Effective electron mass and band gap of crystals of three elements

For 9 crystals of three elements, we calculated the effective electron mass and band gap with LAK, using VASP. The results are collected in the table below. All structures were first relaxed with r2SCAN and then used as they were. Keep in mind that the mean atomic mass comes from the formula alone, not from the calculations.

| crystal | structure | electron mass (mₑ) | mean atomic mass (u) | band gap (eV) |
|---|---|---|---|---|
| Al7GaP8 | Pm | 0.3 | 32 | 2.5 |
| Zn3CdO4 | Cm | 0.2 | 47 | 1.0 |
| Li3AgSe2 | R-3m | 0.5 | 48 | 2.2 |
| HfSiO4 | P-6m2 | 0.6 | 45 | 4.8 |
| Mg3Zn5O8 | Pm | 0.3 | 33 | 2.3 |
| NaBiO3 | R3c | 0.7 | 56 | 0.8 |
| NaLiSe2 | P3m1 | 0.4 | 47 | 1.0 |
| TiGe2O6 | C2 | 1.2 | 32 | 4.9 |
| MgZnCl4 | Pc | 0.4 | 39 | 5.5 |

Of all entries, MgZnCl4 has the largest band gap (5.5 eV), while NaBiO3 has the smallest (0.8 eV). In most cases, the crystal with the higher mean atomic mass has the smaller band gap. Against the tendency, the band gap of MgZnCl4 is larger than that of Al7GaP8 (5.5 eV against 2.5 eV), even though MgZnCl4 has the higher mean atomic mass (39 u against 32 u).